The table below lists ionisation energy, electron affinity and band gap for 12 films with (110) faces, calculated with HSE06@PBE in GPAW 26.7.0. Structures were not relaxed at this level but taken from a PBE relaxation.

| crystal | crystal structure | film | ionisation energy (eV) | electron affinity (eV) | band gap (eV) |
|---|---|---|---|---|---|
| CsKF2(110) | P4/mmm | 5.8 Å | 6.865 | 0.707 | 6.2 |
| Ga2O3(110) | C2/m | 12.0 Å | 8.200 | 4.748 | 3.5 |
| GeSiC2(110) | I-42d | 9.5 Å, H-capped | 5.388 | 2.299 | 3.1 |
| ZnSe(110) | zinc blende | 6.1 Å | 6.409 | 3.542 | 2.9 |
| LiGaO2(110) | P4/mmm | 4.2 Å | 7.165 | 4.388 | 2.8 |
| ZnO(110) | zinc blende | 9.8 Å | 7.505 | 4.806 | 2.7 |
| HfSiO4(110) | F-43m | 11.7 Å | 6.817 | 4.246 | 2.6 |
| GaN(110) | zinc blende | 4.8 Å | 6.445 | 4.167 | 2.3 |
| SnPbO2(110) | Imma | 3.9 Å | 5.503 | 3.278 | 2.2 |
| AlP(110) | zinc blende | 15.6 Å | 6.186 | 4.213 | 2.0 |
| SiGe2Sn(110) | I-42d | 6.3 Å, H-capped | 5.054 | 3.220 | 1.8 |
| ZnSe2(110) | Pa-3 | 9.0 Å | 5.799 | 4.074 | 1.7 |

In most cases, the crystal with the higher ionisation energy also has the larger electron affinity. CsKF2(110) and ZnSe2(110) do not fit the tendency. The ionisation energy of CsKF2(110) is higher (6.865 eV against 5.799 eV), while its electron affinity is smaller (0.707 eV against 4.074 eV). Ionisation energy ranges from 5.054 eV for SiGe2Sn(110) to 8.200 eV for Ga2O3(110).